**Crystals of two elements: Poisson's ratio and Fermi velocity**

The table below lists the Poisson's ratio and Fermi velocity of 12 crystals of two elements. All values were calculated with PBE in the unnamed plane-wave code.

```
crystal,structure,Poisson's ratio,mean Fermi velocity (×10⁵ m/s)
Zn3Mo,Cu3Au type,0.27,4.69
NiSi2,fluorite,0.35,6.86
CeS,rock salt,0.25,1.23
MoSb,CsCl type,0.28,4.71
La3In,Cu3Au type,0.29,2.81
TiAl3,I4/mmm,0.18,4.57
NbN,wurtzite,0.40,3.22
MgPb,R-3m,0.34,12.02
Ag2O,CdI2 type,0.39,3.53
LiMg,CsCl type,0.23,9.19
LiPb,CsCl type,0.34,13.52
Ni3Pt,Cu3Au type,0.31,2.36
```

At 0.40, NbN tops the table in Poisson's ratio, while TiAl3 sits at the bottom with 0.18. Knowing the Fermi velocity of a crystal here tells you little about its Poisson's ratio, because the two do not track each other in any clear way.